# Calculated density of states near the Fermi level, formation energy and mean nearest-neighbour distance of crystals of four elements

Here we summarize rev-vdW-DF2 calculations in CP2K 2026.2 of the density of states near the Fermi level, formation energy and mean nearest-neighbour distance for 10 crystals of four elements. These calculations do not settle whether each crystal can be made. A few of them have so far been described only on paper.

```json
[
  {"crystal": "Ta2WCN2 (Amm2)", "DOS within 0.2 eV of the Fermi level (states/eV per atom)": 0.134, "formation energy (eV/atom)": -0.97, "mean nearest-neighbour distance (Å)": 2.060},
  {"crystal": "Ta2MoCN2 (Amm2)", "DOS within 0.2 eV of the Fermi level (states/eV per atom)": 0.179, "formation energy (eV/atom)": -0.97, "mean nearest-neighbour distance (Å)": 2.066},
  {"crystal": "Ba2VSbN4 (P4mm)", "DOS within 0.2 eV of the Fermi level (states/eV per atom)": 0.231, "formation energy (eV/atom)": -0.56, "mean nearest-neighbour distance (Å)": 2.189},
  {"crystal": "WSnSe2S2 (P3m1)", "DOS within 0.2 eV of the Fermi level (states/eV per atom)": 0.304, "formation energy (eV/atom)": -0.31, "mean nearest-neighbour distance (Å)": 2.582},
  {"crystal": "HfTiW2Si4 (Pmm2)", "DOS within 0.2 eV of the Fermi level (states/eV per atom)": 0.461, "formation energy (eV/atom)": -0.20, "mean nearest-neighbour distance (Å)": 2.591},
  {"crystal": "ZrPtAs2Br2 (Pm)", "DOS within 0.2 eV of the Fermi level (states/eV per atom)": 0.255, "formation energy (eV/atom)": -0.74, "mean nearest-neighbour distance (Å)": 2.644},
  {"crystal": "HfPtTe2Se2 (P2/m)", "DOS within 0.2 eV of the Fermi level (states/eV per atom)": 0.265, "formation energy (eV/atom)": -0.67, "mean nearest-neighbour distance (Å)": 2.671},
  {"crystal": "ZrPtSb2Br2 (Pm)", "DOS within 0.2 eV of the Fermi level (states/eV per atom)": 0.407, "formation energy (eV/atom)": -0.62, "mean nearest-neighbour distance (Å)": 2.703},
  {"crystal": "HfWTe2S2 (P-6m2)", "DOS within 0.2 eV of the Fermi level (states/eV per atom)": 0.538, "formation energy (eV/atom)": -0.64, "mean nearest-neighbour distance (Å)": 2.704},
  {"crystal": "GaGe2BiTe5 (R3m)", "DOS within 0.2 eV of the Fermi level (states/eV per atom)": 0.281, "formation energy (eV/atom)": -0.20, "mean nearest-neighbour distance (Å)": 2.931}
]
```

On the whole, a higher density of states near the Fermi level goes with a larger mean nearest-neighbour distance, but not in every case. One exception is HfTiW2Si4, with a density of states near the Fermi level of 0.461 states/eV per atom and a mean nearest-neighbour distance of 2.591 Å, compared with GaGe2BiTe5, with a density of states near the Fermi level of 0.281 states/eV per atom and a mean nearest-neighbour distance of 2.931 Å. Its density of states near the Fermi level is higher, but its mean nearest-neighbour distance is smaller.